### Crystals that contain lanthanum and their calculated formation energy, density of states near the Fermi level and degree of spin polarisation near the Fermi level

For 6 crystals that contain lanthanum, the table gives the formation energy, density of states near the Fermi level and degree of spin polarisation near the Fermi level as obtained from PBEsol calculations carried out with Quantum ESPRESSO. Unlike the other columns, the mean atomic mass needs no calculation. It is fixed by the formula alone.

| crystal | structure | formation energy (eV/atom) | DOS within 0.2 eV of the Fermi level (states/eV per atom) | degree of spin polarisation (%) | mean atomic mass (u) |
|---|---|---|---|---|---|
| La2VCrO6 | R-3 | -2.909 | 0.622 | 98 | 47.7 |
| LaYFe2O6 | I-42m | -2.459 | 0.581 | 65 | 43.5 |
| La2TiFeO6 | P4/mmm | -2.929 | 0.392 | 59 | 47.8 |
| LaCoAgGe2 | I-4m2 | -0.436 | 0.746 | 48 | 90.2 |
| LaCoAuGe2 | I-4m2 | -0.537 | 0.620 | 43 | 108.0 |
| LaMn2Ag3 | P6/mmm | 0.145 | 0.823 | 43 | 95.4 |

On the whole, the formation energy is higher where the density of states near the Fermi level is higher. La2VCrO6 and LaYFe2O6 go against this trend. La2VCrO6 has the higher density of states near the Fermi level of the two (0.622 states/eV per atom against 0.581 states/eV per atom), yet its formation energy, -2.909 eV/atom, is lower than that of LaYFe2O6, -2.459 eV/atom. If we separate the 3 crystals that contain oxygen from the others, their mean formation energy is -2.766 eV/atom against -0.276 eV/atom. La2VCrO6 and LaCoAuGe2 have nearly the same density of states near the Fermi level (0.622 states/eV per atom and 0.620 states/eV per atom), but clearly different values of formation energy, -2.909 eV/atom and -0.537 eV/atom.